Using PBEsol in FLEUR, we calculated the maximum atomic spin moment and density of states near the Fermi level of 12 crystals that contain molybdenum, and the results are collected in the table below. The crystal structures had already been relaxed with PBE before these calculations were made. The figure for mean atomic mass is no product of the calculations: the formula fixes it.

| crystal | structure | max. spin moment of an atom (μB) | DOS within 0.2 eV of the Fermi level (states/eV per atom) | mean atomic mass (u) |
|---|---|---|---|---|
| RuMo | CsCl type | 0.17 | 2.1 | 99 |
| CoMoSi | half-Heusler | 0.00 | 1.5 | 61 |
| Ti2FeMo | P2/m | 0.62 | 1.2 | 62 |
| Co3Mo | P-6m2 | 1.72 | 1.1 | 68 |
| NbCo6Mo | P-6m2 | 0.00 | 1.1 | 68 |
| Co3Mo | Cu3Au type | 0.00 | 1.0 | 68 |
| FeMo3N4 | P2/m | 2.58 | 0.6 | 50 |
| MnMo3N4 | P2/m | 1.47 | 0.6 | 50 |
| MnMoP2 | P-3m1 | 1.65 | 0.5 | 53 |
| Ba2CoMoO6 | Fm-3m | 2.63 | 0.5 | 53 |
| Ba2VMoO6 | P4/mmm | 0.87 | 0.4 | 52 |
| Ba2FeMoO6 | Fm-3m | 3.73 | 0.2 | 52 |

The mean atomic mass and the density of states near the Fermi level move together for most of these crystals, a higher mean atomic mass generally coming with a higher density of states near the Fermi level. The comparison of Co3Mo (Cu3Au type) with CoMoSi goes against the trend. With 68 u to 61 u, Co3Mo (Cu3Au type) has the higher mean atomic mass, but with 1.0 states/eV per atom to 1.5 states/eV per atom, its density of states near the Fermi level is the lower of the two.